Table of bulk modulus and density for crystals of space group P4mm

Using the unnamed code at the PBEsol level, the bulk modulus and density were obtained for 8 crystals of space group P4mm. They are listed below.

```
crystal    bulk modulus (GPa)  density (g/cm³)
AlRhRuW                262.85           12.454
ZrTaNb2N4              317.94            9.879
TaAlRhRu               235.11           11.914
CuPtMo2                251.87           12.972
Nb2W2CN                315.97           12.810
HfTaNb2N4              320.86           11.638
La2SnPbO2               63.57            7.618
TiTaNb2N4              329.20            9.548
```

The density and the bulk modulus appear unrelated for these crystals. The series TiTaNb2N4 329.20 GPa, ZrTaNb2N4 317.94 GPa, HfTaNb2N4 320.86 GPa varies one element down a group, yet the bulk modulus shows no steady trend. The 4 crystals that contain niobium have a mean bulk modulus of 320.99 GPa. The others average 203.35 GPa. The bulk modulus ranges from 63.57 GPa for La2SnPbO2 to 329.20 GPa for TiTaNb2N4.